## Calculated Poisson's ratio and estimated Vickers hardness of crystals of space group P3m1 that contain phosphorus

Listed below are 8 crystals of space group P3m1 that contain phosphorus with their Poisson's ratio and estimated Vickers hardness, as obtained from r2SCAN calculations in GPAW 26.7.0.

```
crystal	Poisson's ratio	estimated Vickers hardness (GPa)
Al3SbP2	0.2576	7
In3SbP2	0.2877	4
Ga3SbP2	0.2416	7
Ga2BP3	0.2360	10
Ga3As2P	0.2397	8
In2AsP	0.2880	5
Ga3InAsP3	0.2558	7
AlGaInP3	0.2661	7
```

The Poisson's ratio ranges from 0.2360 for Ga2BP3 to 0.2880 for In2AsP. Crystals with a higher Poisson's ratio tend to have a lower estimated Vickers hardness. One deviation is found for In2AsP and In3SbP2. The Poisson's ratio is 0.2880 for In2AsP and 0.2877 for In3SbP2, while the estimated Vickers hardness is 5 GPa and 4 GPa, so the estimated Vickers hardness of In2AsP is higher despite its higher Poisson's ratio. The average Poisson's ratio differs between the 4 crystals that contain indium (0.2744) and the rest of the table (0.2437).